Computed Young's modulus and formation energy for crystals that contain silicon

Listed below are 16 crystals that contain silicon with their Young's modulus and formation energy, all calculated with MACE-MPA-0 using MACE.

| crystal | Young's modulus (GPa) | formation energy (eV/atom) |
|---|---|---|
| NbSi2C3 (Cmc2_1) | 218.4 | 0.043 |
| SiSn3O8 (P2/m) | 253.5 | -1.975 |
| MnMoSi2 (P2_1) | 239.2 | -0.407 |
| SiGeO4 (P2_1/c) | 403.5 | -2.273 |
| Ti2CoNiSi2 (Amm2) | 214.3 | -0.800 |
| CoMoSi (Pnma) | 304.6 | -0.515 |
| MnFeSi (P6_3/mmc) | 169.5 | -0.349 |
| Al6SiGe (P-6m2) | 27.5 | 0.114 |
| Ti2W3SiC6 (P-62m) | 89.0 | -0.055 |
| ZrV2Si6 (C222) | 287.4 | -0.429 |
| PdPt5Si5Ge (Pm) | 168.2 | -0.550 |
| Si11GeSn2C2 (Cm) | 77.1 | 0.278 |
| SiGeO4 (P-42_1m) | 406.3 | -2.274 |
| CoNiRu2Si8 (C2/m) | 131.8 | -0.377 |
| CoNi3SiGe3 (Pm) | 171.5 | -0.352 |
| Ti2NbSi6 (C222) | 313.9 | -0.569 |

Crystals with a higher Young's modulus tend to have a lower formation energy. Compared with PdPt5Si5Ge, NbSi2C3 goes against the tendency. Its Young's modulus is higher (218.4 GPa against 168.2 GPa), but its formation energy is higher (0.043 eV/atom against -0.550 eV/atom).